### Computed maximum zone-centre phonon frequency without LO shift, elastic constant C44 and minimum optical phonon frequency of crystals that contain copper

What you see in the table are the maximum zone-centre phonon frequency without LO shift, elastic constant C44 and minimum optical phonon frequency of 10 crystals that contain copper, calculated with MACE-MPA-0 using MACE. Unlike the other columns, the mean atomic mass is fixed by the formula alone.

```
crystal              mean atomic mass (u)  max. phonon at Γ, no LO shift (cm⁻¹)  C44 (GPa)  min. optical phonon at Γ (cm⁻¹)
Cu2AgPt (I-4m2)                       108                                   192      54.38                           116.75
CuAg2Sn3 (P6_3/mmc)                   106                                   167      20.68                            31.04
CuAg7 (Fm-3m)                         102                                   165      43.22                            49.43
Cu3Ag3Sn2 (P-6m2)                      94                                   163      27.02                            49.20
CoCu9Pt2 (P4/mmm)                      85                                   225      90.89                            69.88
Mn2CoCuSb2 (P-4m2)                     79                                   218      47.29                            93.91
CuSe (P4_2/mmc)                        71                                   218       4.16                           110.44
Ce2CuS4 (I4/mmm)                       67                                   403       9.41                          −121.20
NiCu7 (Im-3m)                          63                                   250     103.06                           −41.93
Li2NbCuO4 (P-6m2)                      29                                   670      27.78                            49.05
```

Sorting by elastic constant C44 tells you little about the minimum optical phonon frequency. The two don't follow each other in any obvious way in this set. If a frequency in this table comes out below zero, read it as an imaginary frequency. It shows that the structure would not stay in this form.